Using VASP 6.6.1 at the PBEsol level, we have calculated the outward shift of the neighbours and maximum shift of a host atom of 10 titanium vacancies, and the table below sets them side by side.

| crystal | crystal structure | defect | mean outward shift of neighbours (Å) | max. shift of a host atom (Å) |
|---|---|---|---|---|
| HfTiSi4 | F222 | Ti vacancy, cell of 35 atoms | −0.01 | 0.092 |
| Ti3GeO8 | Immm | Ti vacancy (site 1 of 2), cell of 35 atoms | 0.15 | 0.207 |
| HfTi3O8 | Cm | Ti vacancy (site 1 of 3), cell of 35 atoms | 0.14 | 0.503 |
| HfTiO4 | P2_12_12 | Ti vacancy, cell of 23 atoms | 0.19 | 0.369 |
| HfTi2CN2 | P3m1 | Ti vacancy (next to 6 N), +2.4% biaxial strain in the (0001) plane, cell of 23 atoms | 0.10 | 0.105 |
| Ba2TiO4 | I4/mmm | Ti vacancy, cell of 34 atoms | 0.24 | 0.425 |
| ZrTi2N3 | P2/m | Ti vacancy (site 3 of 3), cell of 23 atoms | 0.07 | 0.103 |
| HfTiSi3Ge | Cm | Ti vacancy (site 2 of 2), cell of 23 atoms | −0.08 | 0.113 |
| TiAlRu2 | Heusler | Ti vacancy, cell of 31 atoms | −0.06 | 0.064 |
| TiPtSi | Pnma | Ti vacancy, cell of 23 atoms | −0.02 | 0.117 |

In the table, the Ti vacancy in HfTi3O8 has the largest maximum shift of a host atom and the Ti vacancy in TiAlRu2 the smallest, with values of 0.503 Å and 0.064 Å respectively. The table suggests that the outward shift of the neighbours generally follows the maximum shift of a host atom: crystals whose maximum shift of a host atom is larger mostly have an outward shift of the neighbours that is larger too. The tendency does not hold for the Ti vacancy in HfTiSi3Ge and the Ti vacancy in HfTiSi4. With a larger maximum shift of a host atom (0.113 Å against 0.092 Å), the Ti vacancy in HfTiSi3Ge still has a smaller outward shift of the neighbours (−0.08 Å against −0.01 Å). The 4 crystals that contain oxygen have a mean maximum shift of a host atom of 0.376 Å, while the remaining ones average 0.099 Å.